## Comparison of crystals that contain oxygen by elastic constant C12, longitudinal speed of sound and Debye temperature

Listed are 9 crystals that contain oxygen together with their elastic constant C12, longitudinal speed of sound and Debye temperature. The numbers come from calculations with PET-OMat-S, run in UPET 0.3.1. These results do not show that every listed crystal can be made. Several may exist only on paper.

| crystal | C12 (GPa) | longitudinal speed of sound (km/s) | elastic Debye temperature (K) |
|---|---|---|---|
| EuMnO2 (R-3m) | 88.6 | 4.8 | 338 |
| WGe3Pb3O12 (R3) | 22.4 | 2.6 | 162 |
| Ca4P2O (I4/mmm) | 24.9 | 6.9 | 488 |
| TiNbO4 (I4_1md) | 32.6 | 7.9 | 597 |
| K2ZrMoO6 (P4/mmm) | 58.1 | 7.7 | 632 |
| FeNiC2O6 (R-3) | 86.5 | 6.9 | 579 |
| Al2Si2O7 (Fd-3m) | 96.3 | 9.7 | 767 |
| La2V2O7 (Fd-3m) | 121.9 | 6.7 | 484 |
| Sr2PdWO6 (Fm-3m) | 71.8 | 5.4 | 382 |

Looking down the table, you will see that a higher Debye temperature mostly comes with a higher longitudinal speed of sound, although not in every case. Compare TiNbO4 with K2ZrMoO6. The longitudinal speed of sound is 7.9 km/s for TiNbO4 and 7.7 km/s for K2ZrMoO6, so TiNbO4 has the higher longitudinal speed of sound. Even so, its Debye temperature is lower: 597 K against 632 K. The longitudinal speed of sound spans a range from 2.6 km/s for WGe3Pb3O12 up to 9.7 km/s for Al2Si2O7, which mark the lowest and highest values in the set.